Change in volume per atom and distance to the site's neighbours in a set of magnesium-doped crystals

VASP 6.6.1 was used with PBE for all entries. The table holds change in volume per atom and distance to the site's neighbours. It covers 13 magnesium-doped crystals.

```
crystal,crystal structure,defect,change in volume (%),mean distance to neighbours (Å)
Cu5Ag3O4,P2/m,"Mg-doped, cell of 24 atoms",0.0,1.9170
ScGaN2,R-3m,"Mg-doped, cell of 28 atoms",0.6,2.2252
ScAlGaInS6,R3,"Mg-doped, cell of 40 atoms",0.6,2.5566
InN,wurtzite,"Mg-doped, cell of 36 atoms",-1.0,2.1216
GaInCu2O4,P-3m1,"Mg-doped, cell of 32 atoms",0.6,2.1535
ZnSiN2,P3m1,"Mg-doped, cell of 36 atoms",0.2,2.0123
Ca2ZnSi2Ge,Pmm2,"Mg-doped, cell of 24 atoms",2.2,2.5109
K2TaNbO6,Fm-3m,"Mg-doped, cell of 30 atoms",-0.7,2.7708
GaBP2,P-4m2,"Mg-doped, cell of 32 atoms",0.6,2.4034
VCdAgO4,Pnma,"Mg-doped, cell of 28 atoms",-1.3,2.0699
Ga3AlN4,Pmc2_1,"Mg-doped, cell of 32 atoms",1.4,2.0477
NaBiO3,R-3,"Mg-doped, cell of 30 atoms",-2.6,2.2074
InAlSb2,R3m,"Mg-doped, cell of 28 atoms",-0.6,2.7863
```

The top value of the distance to the site's neighbours belongs to Mg-doped InAlSb2: 2.7863 Å. The bottom value belongs to Mg-doped Cu5Ag3O4: 1.9170 Å. Sort the crystals by distance to the site's neighbours. The change in volume per atom then shows no clear order. Consider the crystals that contain nitrogen. There are 4 of them. On average their distance to the site's neighbours is 2.1017 Å, against 2.3751 Å for the others.